**Results for films that contain phosphorus: maximum atomic spin moment and density of states near the Fermi level**

For 6 films that contain phosphorus, the maximum atomic spin moment and density of states near the Fermi level were computed with FLEUR MaX-R8.1 using WC. The values are collected in the table below. The structures used here are those obtained from a preceding relaxation with PBEsol.

| crystal | crystal structure | film | max. spin moment of an atom (μB) | DOS within 0.2 eV of the Fermi level (states/eV per atom) |
|---|---|---|---|---|
| V3AsP2(10-10) | – | 8 Å, As at the surface | 0.4 | 0.9 |
| V3P2S(10-10) | – | 8 Å, S at the surface | 0.3 | 1.0 |
| GdY2P3(001) | – | 8 Å, Y at the surface | 7.0 | 0.1 |
| GdZr2P3(001) | – | 8 Å, Zr at the surface | 6.9 | 0.4 |
| GdP(001) | rock salt | 8.5 Å | 7.0 | 0.1 |
| V3P2Se(10-10) | – | 8 Å, Se at the surface | 0.0 | 1.0 |

Crystals with a higher density of states near the Fermi level tend to have a smaller maximum atomic spin moment.